### Data for point defects in crystals that contain tungsten: calculated outward shift of the neighbours, gap between filled and empty levels and defect formation energy

The following data cover 10 point defects in crystals that contain tungsten. For each, the table gives the outward shift of the neighbours, gap between filled and empty levels and defect formation energy, calculated with PBE+D3(BJ) in VASP 6.6.1.

```
crystal    crystal structure                                            defect  mean outward shift of neighbours (Å)  gap between filled and empty levels (eV)  defect formation energy (eV)
WMo3S8                  Pmm2  S-on-Mo antisite (site 3 of 3), cell of 24 atoms                                 0.017                                      0.05                         5.929
WMoSeS3                 P3m1        Se vacancy (next to 3 W), cell of 35 atoms                                -0.060                                      0.59                         2.686
W2SeS3                  P3m1  Se-on-S antisite (site 2 of 3), cell of 24 atoms                                 0.025                                      0.82                         0.604
WMoTeS3                 P3m1  Te-on-S antisite (site 1 of 3), cell of 24 atoms                                 0.068                                      0.44                         1.253
W3MoS8                 P-6m2  Mo-on-W antisite (site 1 of 2), cell of 48 atoms                                -0.002                                      0.83                        -0.201
W4MoSe5S5                 Cm  Se-on-S antisite (site 4 of 5), cell of 30 atoms                                 0.008                                      0.85                         0.580
WMoTe2S2              Pmn2_1                Te-on-W antisite, cell of 24 atoms                                 0.189                                      0.00                         3.509
CrWSe2S2                P3m1         S vacancy (next to 3 W), cell of 23 atoms                                -0.050                                      0.13                         3.414
WMoSe4                 P-6m2                      Mo vacancy, cell of 23 atoms                                -0.069                                      0.00                         5.281
WMo3Se8                 Pmm2        Se vacancy (site 1 of 4), cell of 23 atoms                                -0.046                                      0.23                         3.165
```

For these crystals the outward shift of the neighbours and the defect formation energy appear unrelated, at least in any way that is clear from the table. Averaged over the 6 crystals that contain selenium, the outward shift of the neighbours is -0.032 Å, compared with 0.068 Å for the rest. The defects are treated as neutral, and the pure elements serve as the source and sink of the exchanged atoms.